Table below has 8 films that contain indium. Columns: work function and density of states near the Fermi level. All values calculated with r2SCAN in VASP. Relaxation was done separately, with PBEsol.

| crystal | crystal structure | film | work function (eV) | DOS within 0.2 eV of the Fermi level (states/eV per atom) |
|---|---|---|---|---|
| Sc2InNiPd(100) | – | 7 Å, Pd at the surface | 3.46 | 0.621 |
| Sc9In7Tl2Te18(10-10) | – | 11 Å, Tl at the surface | 3.62 | 0.301 |
| MgHf2In4(100) | – | 10 Å, Mg at the surface | 3.67 | 0.707 |
| Ti3In(0001) | P6_3/mmc | 7.1 Å | 4.23 | 2.029 |
| InAgSe2(100) | P4/nmm | 3.9 Å | 4.38 | 0.183 |
| InAgBi(010) | Imm2 | 4.2 Å | 4.44 | 0.733 |
| InNi2Sb(100) | Pmn2_1 | 7.6 Å | 4.55 | 0.495 |
| InAu3(100) | Pmmn | 4.7 Å | 4.60 | 0.326 |

In this table, work function does not track density of states near the Fermi level in any visible way. The work function of InAu3(100) is the largest here, 4.60 eV. That of Sc2InNiPd(100) is the smallest, 3.46 eV.